Here we collect 15 crystals of space group C2/m that contain oxygen and list their volume per atom and band gap. All values were calculated with PBE, using CP2K. A word of caution: whether all of these crystals can be made is not something these calculations reveal. Some exist only on paper.

```
crystal,volume per atom (Å³),band gap (eV)
MgCdSe2O8,14.09,2.011
Ta2O5,18.09,3.296
LiGaCo2O4,9.97,0.000
TiO,10.87,0.000
InAg7O4,19.45,0.000
V2Zn2O7,13.07,2.254
Li7InO4,13.51,0.725
LaTaO4,16.90,3.662
Si2GeSnO8,9.61,1.913
In3Ag5O4,20.63,0.000
Zn2P2O7,11.29,3.525
Li2CO3,9.46,4.495
Li2O3,9.79,0.000
Lu2Pb2O7,17.08,0.913
Sr2ZrNbO6,13.95,0.000
```

Knowing the band gap of a crystal here tells you little about its volume per atom. The 3 crystals that contain indium have a mean band gap of 0.242 eV. For the others the mean is 1.839 eV.